Data on crystals that contain arsenic: density of states near the Fermi level, formation energy and density

The table below gives the density of states near the Fermi level, formation energy and density of 12 crystals that contain arsenic, calculated with r2SCAN in the unnamed code.

```
crystal,DOS within 0.2 eV of the Fermi level (states/eV per atom),formation energy (eV/atom),density (g/cm³)
BAs (NiAs type),0.29,1.045,5.72
SiSnAs2 (I-42d),0.09,0.101,5.06
Ru2AsTe (Pmm2),0.43,0.080,9.28
AlSbAs2 (P-4m2),0.32,-0.005,4.47
In4As2PN (R3m),0.07,-0.144,5.57
GaAlAs2 (P4/mmm),0.49,-0.150,5.51
MoAs (P6_3/mmc),0.45,-0.260,8.78
GaNiAs (half-Heusler),0.31,-0.279,7.37
KCd4As3 (R-3m),0.03,-0.358,5.61
GaNiPdAs (Pmn2_1),0.30,-0.402,8.63
BaFe2As2 (I4/mmm),0.61,-0.435,6.80
Al2GaAsN2 (Imm2),0.05,-0.822,4.55
```

- The formation energy ranges from -0.822 eV/atom for Al2GaAsN2 to 1.045 eV/atom for BAs.
- There is no evident connection here between formation energy and density.
- For the 4 crystals that contain gallium, the formation energy averages -0.413 eV/atom. The remaining entries average 0.003 eV/atom.